**Phosphorus-doped crystals compared by substitution energy and density of states near the Fermi level**

Listed are 13 phosphorus-doped crystals together with their substitution energy and density of states near the Fermi level. The values were calculated in GPAW 26.7.0 with r2SCAN.

```
crystal      crystal structure                            defect  substitution energy (eV)  DOS within 0.4 eV of the Fermi level (states/eV per atom)
BaZn2As2                I4/mmm         P-doped, cell of 25 atoms                      0.00                                                       0.03
BaRh2As2                I4/mmm         P-doped, cell of 25 atoms                     −0.39                                                       0.67
Nb3AlCN3                  Pmm2         P-doped, cell of 32 atoms                      1.52                                                       0.33
TiTaCN                     R3m         P-doped, cell of 28 atoms                      2.35                                                       0.35
Ge                         R-3         P-doped, cell of 32 atoms                      0.33                                                       0.17
Si4GeC                    P3m1         P-doped, cell of 24 atoms                      1.19                                                       0.14
TaNbCN                    P3m1         P-doped, cell of 36 atoms                      0.48                                                       0.50
TiMoN2                   P-3m1         P-doped, cell of 36 atoms                      3.01                                                       0.42
SiGe2C                   P-4m2         P-doped, cell of 32 atoms                      0.22                                                       0.11
PdAs2                     Pa-3         P-doped, cell of 24 atoms                      0.00                                                       0.20
Hf3Te2Se2S2                  –  P-doped, sheet, cell of 27 atoms                      0.80                                                       0.10
TaN                  NiAs type         P-doped, cell of 36 atoms                      4.11                                                       0.16
TaMoN                   P4/nmm         P-doped, cell of 24 atoms                      3.53                                                       0.27
```

At the upper end of the substitution energy values stands P-doped TaN, with 4.11 eV. At the lower end stands P-doped BaRh2As2, with −0.39 eV. For this set of crystals, knowing the substitution energy gives little indication of the density of states near the Fermi level. The 6 crystals that contain nitrogen have a mean substitution energy of 2.50 eV, against 0.31 eV for the remaining entries. The defect energies are for neutral defects, with atoms exchanged with the pure elements.